## Calculated effective hole mass and effective electron mass for crystals that contain sulfur

This brief covers 14 crystals that contain sulfur. The effective hole mass and effective electron mass in the table come from my HSE06+D3(BJ) calculations in the unnamed plane-wave code. Unlike the other columns, the mean atomic mass follows from the formula alone.

```
crystal   structure  mean atomic mass (u)  hole mass (mₑ)  electron mass (mₑ)
HC5SIO       P2_1/c                  26.2            1.28                 2.4
C4S3Br4         P-1                  42.2            2.80                 1.5
C4S3Cl4         P-1                  26.0            3.87                 1.5
SeC2S2N2       Pnma                  27.9            2.11                 0.8
Hf3SeS5          R3                  86.1            0.57                 0.6
Si3GeS8       I-42m                  34.4            0.89                 0.4
SiGeS4       I4_1/a                  38.2            0.90                 0.4
Sn3SeS5          R3                  66.2            0.74                 0.4
Ga2S5          C2/m                  42.8            0.45                 0.3
Ga2SeS4        C2/m                  49.5            0.69                 0.3
Ga2Se2S3       C2/m                  56.2            0.31                 0.2
Ga2Se3S2         Cm                  62.9            0.32                 0.2
Sn4TeS7        Fmm2                  68.9            0.87                 0.2
GaInSeS2     Cmc2_1                  65.5            0.70                 0.2
```

As a rule, the effective electron mass is larger where the effective hole mass is larger, with some exceptions. Compare Sn4TeS7 with Hf3SeS5: Sn4TeS7 has the larger effective hole mass (0.87 mₑ versus 0.57 mₑ), but an effective electron mass (0.2 mₑ) that is smaller than that of Hf3SeS5 (0.6 mₑ). For the 4 entries that contain carbon, the mean effective hole mass comes to 2.52 mₑ. For the others it is 0.64 mₑ. The effective hole mass is largest for C4S3Cl4 and smallest for Ga2Se2S3, at 3.87 mₑ and 0.31 mₑ respectively.